Calculated values only: surface energy and minimum direct gap of 9 films with (10-10) faces, obtained with VASP at the PBE level.

```
crystal            crystal structure    film  surface energy (J/m²)  minimum direct gap (eV)
Al6As5P(10-10)                  P31m  18.1 Å                   0.65                     1.66
ZnSe(10-10)                 wurtzite  10.5 Å                   0.28                     1.64
Al5GaAs6(10-10)                 P31m  18.2 Å                   0.65                     1.57
HgSe(10-10)                   P3_221  12.4 Å                   0.14                     1.34
TiTl2As2S6(10-10)                P-3  17.2 Å                   0.25                     1.15
MgCd2O3(10-10)                 P-3m1   5.6 Å                   1.13                     0.78
Si5SnC6(10-10)                  P31m   4.8 Å                   2.55                     0.60
Ga6Sb3AsP2(10-10)               P31m  12.5 Å                   0.34                     0.58
InAs(10-10)                 wurtzite  15.1 Å                   0.39                     0.35
```

Within this set, the minimum direct gap cannot be read off from the surface energy. Of all entries, Si5SnC6(10-10) has the highest surface energy (2.55 J/m²) and HgSe(10-10) the lowest (0.14 J/m²).